## Minimum direct gap, electron affinity and ionisation energy of films that contain oxygen

Collected here are 7 films that contain oxygen together with their minimum direct gap, electron affinity and ionisation energy, as calculated in VASP 6.6.1 with rSCAN. Before these calculations, the structures were relaxed with PBEsol, which is not the method used for the values themselves.

```
crystal        crystal structure                     film  minimum direct gap (eV)  electron affinity (eV)  ionisation energy (eV)
GeO2(100)               P4_12_12                    9.9 Å                    3.649                    5.16                   8.807
TiO2(001)                   Pnma                   18.1 Å                    3.115                    3.95                   6.977
CaO(001)                       –  14 Å, Ca at the surface                    3.424                    0.91                   4.334
Si2SeO3(0001)                  –   7 Å, Se at the surface                    2.798                    4.00                   6.802
SiO2(0001)                     –    7 Å, O at the surface                    4.213                    4.74                   8.932
Bi2O3(010)                P2_1/c                   16.2 Å                    2.687                    2.84                   5.278
Na2SO4(010)                 Fddd                    7.3 Å                    4.991                    1.75                   6.745
```

The electron affinity and the ionisation energy largely go together: a larger electron affinity usually comes with a higher ionisation energy. GeO2(100) and SiO2(0001) provide a counterexample. The electron affinity of GeO2(100) is larger (5.16 eV against 4.74 eV), but the ionisation energy of GeO2(100) is lower (8.807 eV against 8.932 eV). Among these crystals, CaO(001) has the lowest ionisation energy, 4.334 eV, and SiO2(0001) the highest, 8.932 eV.